Computed outward shift of the neighbours and maximum shift of a host atom of point defects in crystals that contain carbon

Listed here are 10 point defects in crystals that contain carbon together with their outward shift of the neighbours and maximum shift of a host atom, each obtained from a PET-OMat-S calculation in UPET.

```
crystal     crystal structure                                                                  defect  mean outward shift of neighbours (Å)  max. shift of a host atom (Å)
Hf2CN                    R-3m                                       C-on-N antisite, cell of 28 atoms                                   0.0                           0.02
ZrNbCN                    R3m                                     Zr-on-Nb antisite, cell of 28 atoms                                   0.0                           0.04
TiAl2Mo3C2               P3m1                       Al-on-Mo antisite (site 2 of 3), cell of 32 atoms                                   0.0                           0.04
TaNbVC3                  P3m1                                      V-on-Nb antisite, cell of 24 atoms                                  -0.1                           0.07
TiNbAlC                 P-3m1                                            Ti vacancy, cell of 31 atoms                                   0.1                           0.09
ZrHf3C3N                 Pmmm                              C vacancy (next to 6 Hf), cell of 31 atoms                                   0.1                           0.10
SiC                  wurtzite  C vacancy, −0.75% biaxial strain in the (0001) plane, cell of 47 atoms                                   0.0                           0.10
Ti5C2N3                  C2/m                               N vacancy (site 2 of 2), cell of 29 atoms                                   0.1                           0.10
MgAl2C2                 P-3m1                                      C-on-Al antisite, cell of 30 atoms                                  -0.2                           0.42
Si5GeC2                  Pmm2                               C vacancy (site 2 of 2), cell of 31 atoms                                  -0.1                           0.84
```

No crystal here exceeds the C vacancy in Si5GeC2 in maximum shift of a host atom, and none falls below the C-on-N antisite in Hf2CN, whose value of 0.02 Å compares with 0.84 Å for the C vacancy in Si5GeC2. No consistent pattern links the maximum shift of a host atom to the outward shift of the neighbours among these crystals.